**Table of band gap and mean nearest-neighbour distance for crystals that contain scandium**

This table covers 10 crystals that contain scandium. For each, it gives the band gap and mean nearest-neighbour distance. We calculated them with PBEsol in Quantum ESPRESSO 7.5.

```
crystal,structure,band gap (eV),mean nearest-neighbour distance (Å)
LaScB2O6,R-3,4.8,1.560
Sc3InO6,Cm,3.6,2.037
MgScGaO4,R3m,3.3,1.969
ScNbO4,Pmn2_1,2.6,1.959
YScAlInN4,Cm,1.3,2.185
ScAl2Ni,P4/mmm,0.0,2.742
ScPt3,Cu3Au type,0.0,2.791
SrSc2PbO6,P4/mmm,0.0,2.205
ScPdSi,Pnma,0.0,2.568
Sc12MnCoTe4,P-62m,0.0,2.793
```

In most cases, a larger mean nearest-neighbour distance comes with a smaller band gap. An exception is Sc3InO6. Its mean nearest-neighbour distance of 2.037 Å is larger than the 1.959 Å of ScNbO4. Its band gap of 3.6 eV is larger than the 2.6 eV of ScNbO4. Crystals that contain oxygen number 5. On average their band gap is 2.9 eV, against 0.3 eV for the others.